## Table of defect formation energy, outward shift of the neighbours, maximum gap near the Fermi level and maximum shift of a host atom for point defects in crystals that contain yttrium

PBEsol calculations in VASP 6.6.1 gave the defect formation energy, outward shift of the neighbours, maximum gap near the Fermi level and maximum shift of a host atom listed here for 17 point defects in crystals that contain yttrium.

```
crystal    crystal structure                                                                                      defect  defect formation energy (eV)  mean outward shift of neighbours (Å)  max. gap near the Fermi level (eV)  max. shift of a host atom (Å)
LaYAl2O6                 R32                                                         Al-on-La antisite, cell of 40 atoms                           4.6                                  -0.5                                4.25                          0.487
YGa3N4                 P-43m                                                          Ga-on-Y antisite, cell of 32 atoms                           0.9                                  -0.2                                1.29                          0.206
Y3Sc2GaN6               P3m1                                            Sc-on-Y antisite (site 3 of 3), cell of 36 atoms                          -0.4                                  -0.1                                0.27                          0.078
YScInN3                 I4mm                                                          Sc-on-Y antisite, cell of 30 atoms                          -0.4                                  -0.1                                0.57                          0.088
La2LuYO6                P3m1                                          O vacancy (next to 3 La and 1 Y), cell of 29 atoms                           6.7                                   0.0                                3.03                          0.106
YAl2N3                Cmc2_1                                                   N vacancy (3-fold site), cell of 35 atoms                           4.7                                   0.0                                1.56                          0.081
Y2HfTiO7                  Cm                                                   O vacancy (site 2 of 5), cell of 32 atoms                           6.4                                   0.0                                2.74                          0.181
YSc2InN4               I-4m2  Y-on-Sc antisite (site 2 of 2), +2.25% biaxial strain in the (001) plane, cell of 32 atoms                           0.3                                   0.1                                0.55                          0.081
YScO3                   C2/m                                                          Y-on-Sc antisite, cell of 30 atoms                           0.1                                   0.1                                3.87                          0.171
YVO4                I4_1/amd                                                                 Y vacancy, cell of 35 atoms                          15.9                                   0.1                                2.82                          0.156
Y2Sc2AlN5               R-3m                                                  N vacancy (next to 6 Sc), cell of 29 atoms                           3.5                                   0.1                                0.65                          0.109
Y3Sc2InN6               P2/m                                                   Y vacancy (site 1 of 2), cell of 23 atoms                           9.2                                   0.1                                0.82                          0.137
Y2Sc2InN5                 Cm                                                   Y vacancy (site 2 of 2), cell of 29 atoms                           9.0                                   0.1                                1.43                          0.209
YInN2                   R-3m                                                                 Y vacancy, cell of 27 atoms                           8.6                                   0.2                                1.58                          0.162
La2LuY3O9               P3m1                                                   Y vacancy (site 3 of 3), cell of 44 atoms                          12.7                                   0.3                                3.99                          0.785
LaYTa2O8                  P2                                           La-on-Ta antisite (site 2 of 2), cell of 24 atoms                           4.7                                   0.3                                4.04                          0.533
YScTa2O8                  P2                                                  Ta vacancy (site 1 of 2), cell of 23 atoms                          17.6                                   0.3                                2.89                          0.875
```

The maximum gap near the Fermi level ranged from 0.27 eV for the Sc-on-Y antisite in Y3Sc2GaN6 to 4.25 eV for the Al-on-La antisite in LaYAl2O6. On the whole, a larger maximum gap near the Fermi level went with a larger maximum shift of a host atom in this table. Against this tendency, the O vacancy in La2LuYO6 had a larger maximum gap near the Fermi level than the Ga-on-Y antisite in YGa3N4 (3.03 eV and 1.29 eV) but a smaller maximum shift of a host atom (0.106 Å and 0.206 Å). Likewise, the Y vacancy in YVO4 had a larger maximum gap near the Fermi level than the Y vacancy in Y2Sc2InN5 (2.82 eV against 1.43 eV), while the maximum shift of a host atom of the Y vacancy in YVO4 (0.156 Å) was smaller than that of the Y vacancy in Y2Sc2InN5 (0.209 Å). The 8 crystals that contain oxygen had a mean maximum gap near the Fermi level of 3.45 eV, the others one of 0.97 eV. The defects are neutral, and their energies are for atoms exchanged with the pure elements.